Mean nearest-neighbour distance, work function and maximum atomic spin moment for a set of sheets that contain sulfur

Using SIESTA with PBE, the mean nearest-neighbour distance, work function and maximum atomic spin moment were calculated for 8 sheets that contain sulfur, and the table below gives the values.

\begin{tabular}{lrrr}
\hline
crystal & mean nearest-neighbour distance (Å) & work function (eV) & max. spin moment of an atom (μB) \\
\hline
CoPS3 & 2.18 & 4.71 & 0.1 \\
VSnS4 & 2.44 & 6.07 & 0.9 \\
VSnSe2S2 & 2.51 & 5.82 & 1.1 \\
ZrVSe2S2 & 2.49 & 5.61 & 1.2 \\
NbFeS4 & 2.35 & 5.54 & 1.3 \\
NbCrS4 & 2.41 & 5.84 & 2.6 \\
Nb2CrS6 & 2.41 & 5.65 & 3.2 \\
FePS3 & 2.16 & 5.17 & 3.4 \\
\hline
\end{tabular}

In most cases, a crystal with a larger work function also has a larger mean nearest-neighbour distance. Against this trend, NbCrS4 has a larger work function than ZrVSe2S2 (5.84 eV and 5.61 eV), but a mean nearest-neighbour distance that is smaller, 2.41 Å as opposed to 2.49 Å. In the comparison of VSnS4 with VSnSe2S2, the tendency is broken once more. Here VSnS4 has the larger work function of the two, at 6.07 eV against 5.82 eV, whereas its mean nearest-neighbour distance of 2.44 Å is smaller than the 2.51 Å of VSnSe2S2. Of all the entries, VSnSe2S2 reaches the largest mean nearest-neighbour distance and FePS3 the smallest mean nearest-neighbour distance, at 2.51 Å and 2.16 Å respectively.